**Substitution energy, change in volume per atom and maximum gap near the Fermi level across point defects in crystals that contain nitrogen**

We look at 16 point defects in crystals that contain nitrogen. Their substitution energy, change in volume per atom and maximum gap near the Fermi level were calculated with PBE. The code was the unnamed code.

```
crystal       crystal structure                      defect  substitution energy (eV)  change in volume (%)  max. gap near the Fermi level (eV)
HfGe5N8                      Pm   S-doped, cell of 28 atoms                      1.75                   5.5                                0.86
AlGaB4N6                     Cm  Pb-doped, cell of 72 atoms                      9.94                   3.2                                1.78
Si5GeN8                     I-4  Bi-doped, cell of 56 atoms                      6.34                   3.1                                1.85
AlGa5N6                    P3m1  Cd-doped, cell of 48 atoms                      3.75                   1.5                                1.57
Sc7InN8                    C2/m   Y-doped, cell of 48 atoms                      0.73                   1.2                                0.40
ScN                    P6_3/mmc   C-doped, cell of 32 atoms                      4.02                   0.8                                0.31
Al3Ga2InN6                   P1  Fe-doped, cell of 36 atoms                      3.72                   0.6                                1.11
BaSrCa2N2Cl2                R3m  Se-doped, cell of 32 atoms                      1.83                   0.6                                1.87
ScAl2In3N6                 P31m  Sn-doped, cell of 36 atoms                      0.75                   0.5                                1.16
ScGa2N3                  P6_3mc   C-doped, cell of 48 atoms                      3.25                   0.5                                1.24
ScAlN2                    P-3m1  Sn-doped, cell of 48 atoms                      5.29                   0.3                                0.52
Sr6GaN5                P6_3/mcm   O-doped, cell of 24 atoms                     -3.05                   0.2                                0.54
Sc4In3N7                   C2/m   O-doped, cell of 28 atoms                     -2.42                   0.1                                1.45
BaCa3Zn2N4                 Amm2   O-doped, cell of 30 atoms                     -2.72                   0.0                                0.22
Al2Ga3InN6                P-4m2  Sc-doped, cell of 48 atoms                     -3.53                  -0.4                                1.60
Sc3InN4                    C2/m  Al-doped, cell of 48 atoms                     -2.45                  -1.5                                0.78
```

- The highest substitution energy in the table belongs to Pb-doped AlGaB4N6. The lowest belongs to Sc-doped Al2Ga3InN6.
- Crystals with a higher substitution energy mostly have a larger change in volume per atom as well.
- Sn-doped ScAlN2 and S-doped HfGe5N8 are one exception. The substitution energy of Sn-doped ScAlN2 is higher (5.29 eV against 1.75 eV). But its change in volume per atom is smaller (0.3 % against 5.5 %).
- A further exception is C-doped ScGa2N3 compared with Y-doped Sc7InN8. C-doped ScGa2N3 has a higher substitution energy (3.25 eV vs. 0.73 eV), but its change in volume per atom is smaller (0.5 % vs. 1.2 %).
- 6 crystals here contain indium. Their mean substitution energy is -0.53 eV. For the others, it is 3.04 eV.

The defect energies assume neutral defects. The reference for exchanged atoms is the pure elements.